## Minimum direct gaps of crystals that contain tungsten

Calculated values, LDA in Quantum ESPRESSO: minimum direct gaps for 13 crystals that contain tungsten, one row per crystal. The structures are not relaxed at this level. I took them from an rVV10 relaxation done beforehand. Unlike the other columns, the mean atomic mass is not computed but read off the formula.

| crystal | structure | mean atomic mass (u) | minimum direct gap (eV) |
|---|---|---|---|
| WS2 | P6_3/mmc | 82.7 | 1.65 |
| ZnWO4 | C2/c | 52.2 | 3.22 |
| WO2 | P6_3/mmc | 71.9 | 1.42 |
| WMoTe2S2 | P3m1 | 99.9 | 1.17 |
| WMo3S8 | P-6m2 | 60.7 | 1.41 |
| WS2 | R3m | 82.7 | 1.73 |
| WTeSe | P-3m1 | 130.1 | 1.17 |
| ZnWO4 | I4_1/a | 52.2 | 2.04 |
| WMo3Te8 | P-6m2 | 124.4 | 0.85 |
| WSe2 | R3m | 113.9 | 1.47 |
| WMoSeS3 | P3m1 | 75.8 | 0.97 |
| ZnWO4 | P2/c | 52.2 | 2.72 |
| WMo3Se8 | P-6m2 | 92.0 | 1.20 |

Where the mean atomic mass is higher, the minimum direct gap is usually smaller. The rule is not strict. One exception is WSe2: its mean atomic mass is higher than that of WMoSeS3 (113.9 u against 75.8 u), yet its minimum direct gap is larger (1.47 eV against 0.97 eV). There is one more case of this kind. Although the mean atomic mass of WS2 (R3m) (82.7 u) is higher than that of WMo3S8 (60.7 u), the minimum direct gap of WS2 (R3m) is larger, 1.73 eV compared with 1.41 eV for WMo3S8. The 3 crystals that contain zinc have a mean minimum direct gap of 2.66 eV, the others one of 1.30 eV. The minimum direct gap runs from 0.85 eV for WMo3Te8 up to 3.22 eV for ZnWO4 (C2/c). Replacing one element by the next in its group, WMo3S8 1.41 eV, WMo3Se8 1.20 eV, WMo3Te8 0.85 eV, lowers the minimum direct gap each time.